Point defects in crystals that contain titanium: gap between filled and empty levels and defect formation energy

This entry holds the gap between filled and empty levels and defect formation energy of 13 point defects in crystals that contain titanium, as calculated with r2SCAN in GPAW.

| crystal | crystal structure | defect | gap between filled and empty levels (eV) | defect formation energy (eV) |
|---|---|---|---|---|
| Ti3Al | P6_3/mmc | N interstitial, cell of 25 atoms | 0.0 | -3.9 |
| ZrTi3O8 | Cmmm | Zr-on-Ti antisite (site 1 of 2), cell of 24 atoms | 2.6 | -1.0 |
| ZrTiSn2S8 | C2/m | Sn interstitial, cell of 25 atoms | 0.0 | -0.3 |
| TiSn3SeS7 | – | Se-on-S antisite (site 3 of 5), sheet, cell of 36 atoms | 0.8 | 0.2 |
| Ti5SiN8 | I-4 | H interstitial, cell of 29 atoms | 0.0 | 0.3 |
| HfTi2Si3C6 | P31m | Hf-on-Ti antisite, cell of 36 atoms | 1.3 | 0.5 |
| TiSn3S8 | R-3m | S vacancy (next to 3 Sn), cell of 23 atoms | 0.4 | 1.4 |
| Zr2HfTiO8 | I-4 | Ti interstitial, cell of 25 atoms | 0.4 | 1.6 |
| Ti2Si3C5 | P3m1 | C vacancy (site 2 of 5), cell of 29 atoms | 0.0 | 3.0 |
| TiPtSi | Pnma | Ti vacancy, cell of 23 atoms | 0.0 | 3.1 |
| Ti4PdPt3Ge4 | P-43m | Pt vacancy, cell of 23 atoms | 0.6 | 3.4 |
| TiPtSn | half-Heusler | Ti-on-Pt antisite, cell of 24 atoms | 0.0 | 4.2 |
| TiO2 | rutile | Ti vacancy, cell of 23 atoms | 0.6 | 15.9 |

The Ti vacancy in TiO2 has the highest defect formation energy here, at 15.9 eV, and the N interstitial in Ti3Al the lowest, at -3.9 eV. Across these crystals, the gap between filled and empty levels does not follow the defect formation energy in any obvious way. Averaged over the 3 crystals that contain oxygen, the defect formation energy is 5.5 eV. For the rest it is 1.2 eV.